**Calculated formation energy, volume per atom and maximum atomic spin moment for crystals that contain vanadium**

The table lists the formation energy, volume per atom and maximum atomic spin moment of 9 crystals that contain vanadium, calculated with PBE in VASP. PBE typically overestimates volumes slightly. The densities are therefore slightly too low. Such calculations leave open whether all of these crystals can be made. A few exist only on paper.

```
crystal              formation energy (eV/atom)  volume per atom (Å³)  max. spin moment of an atom (μB)
HfV6Al6 (P6/mmm)                          −0.15                  15.8                              0.00
VZnCoGe2 (Pmma)                           −0.10                  14.6                              0.00
V9Co3Ge7 (P-6)                            −0.25                  13.7                              0.00
ZrV2Cu4Si6 (I4/mmm)                       −0.34                  13.5                              0.00
V3Mn3B (Fd-3m)                            −0.15                  11.7                              1.15
V6Co16Si6Ge (Fm-3m)                       −0.38                  11.4                              0.00
V5GaC2 (I4/mcm)                           −0.38                  11.1                              0.00
ZrVN2 (Pmm2)                              −1.11                  10.6                              0.47
V3Ni20B6 (Fm-3m)                          −0.31                   9.8                              0.00
```

The volume per atom ranges from 9.8 Å³ for V3Ni20B6 to 15.8 Å³ for HfV6Al6. The formation energy and the volume per atom mostly rise together across the table. The tendency fails for V3Ni20B6 and V6Co16Si6Ge. Although V3Ni20B6 has the higher formation energy, −0.31 eV/atom against −0.38 eV/atom, its volume per atom of 9.8 Å³ is smaller than the 11.4 Å³ of V6Co16Si6Ge.